Listed here are the band gap and volume per atom of 9 crystals of space group C2, each value calculated with r2SCAN in the unnamed plane-wave code.

```
crystal,band gap (eV),volume per atom (Å³)
TaVMo8Si3Ge3,0.000,14.59
Zr3Hf2VN6,0.000,11.44
Cu3Si2GeP6,0.000,17.88
AlGa2In3Sb4P2,0.274,28.75
Hg4GeSnSe8,0.698,28.13
Al2Ga4As3P3,1.735,21.53
MgZn3Se2S2,2.533,21.90
Ge3SnS8,2.652,25.40
TiSn2O6,3.502,12.74
```

The volume per atom ranges from 11.44 Å³ for Zr3Hf2VN6 to 28.75 Å³ for AlGa2In3Sb4P2. The band gap and the volume per atom do not appear to be related in any clear way here.